The shear modulus, density and formation energy of 18 crystals that contain germanium were computed with PBEsol. The unnamed code was used for all runs, and the table shows the results.

| crystal | structure | shear modulus (GPa) | density (g/cm³) | formation energy (eV/atom) |
|---|---|---|---|---|
| HfGeO4 | F-43m | 18 | 3.45 | −2.44 |
| Mg2GeSnAs3P | P1 | 24 | 4.06 | −0.26 |
| Al4GeSb2Te | I-42m | 29 | 4.11 | −0.13 |
| Si3GeSnC | P1 | 63 | 4.27 | 0.22 |
| Si6Ge3Sn2C | P1 | 49 | 4.29 | 0.19 |
| MgBeGe2As4 | I-4 | 35 | 4.51 | −0.16 |
| CaGe3Se2S2 | P4/mmm | 41 | 4.66 | −0.68 |
| Zn2Ge2SbP3 | C2 | 44 | 4.73 | −0.12 |
| Sr2SiGeN4 | I-4 | 66 | 5.08 | −0.96 |
| HfGeS4 | I4_1/a | 41 | 5.57 | −0.86 |
| Sr2TiGeO6 | Fm-3m | 120 | 5.73 | −2.82 |
| Fe6SiGeB | P-6 | 96 | 7.72 | −0.32 |
| HfTi3Ge2 | I4mm | 63 | 7.83 | −0.68 |
| Mo2GeC | P-6m2 | 152 | 9.04 | −0.07 |
| ThGeTe | I4/mmm | 48 | 9.11 | −1.03 |
| Ti4NiPt3Ge4 | P-43m | 70 | 9.37 | −0.85 |
| Ru4SiGe3 | R3 | 92 | 9.79 | −0.41 |
| HfNiGe | P6_3mc | 93 | 11.27 | −0.79 |

At the top of the range in shear modulus is Mo2GeC, with 152 GPa. At the bottom is HfGeO4, with 18 GPa. In general, a higher density goes with a higher shear modulus.

HfGeS4 and Si3GeSnC break the tendency. With 5.57 g/cm³, HfGeS4 has a higher density than Si3GeSnC, which has 4.27 g/cm³. Yet the shear modulus of HfGeS4, 41 GPa, is lower than that of Si3GeSnC, 63 GPa. Mo2GeC and ThGeTe have nearly the same density, 9.04 g/cm³ and 9.11 g/cm³. Their shear moduli differ clearly, with 152 GPa against 48 GPa.

The calculations give no answer on whether all these crystals can be made. Some of them are only hypothetical.